The table below lists the lattice parameter a and band gap of 8 crystals of space group P2 that contain tin, all calculated with PBEsol in VASP.

| crystal | a (Å) | band gap (eV) |
|---|---|---|
| InCu9Sn2 | 5.2540 | 0.00 |
| GeSn3Pb4 | 6.5826 | 0.00 |
| Hf3SnSe8 | 5.9294 | 0.00 |
| InAu9Sn2 | 5.6543 | 0.00 |
| SiGe2SnO8 | 4.3717 | 2.18 |
| ZrSn3O8 | 4.8465 | 2.34 |
| HfTi2SnO8 | 5.4493 | 3.10 |
| Si3SnO8 | 4.2713 | 3.71 |

As a rule, though not without exceptions, the band gap is smaller where the lattice parameter a is larger. One pair that goes against it is HfTi2SnO8 and SiGe2SnO8. Although HfTi2SnO8 has the larger lattice parameter a, 5.4493 Å compared with 4.3717 Å, its band gap of 3.10 eV is larger than the 2.18 eV of SiGe2SnO8.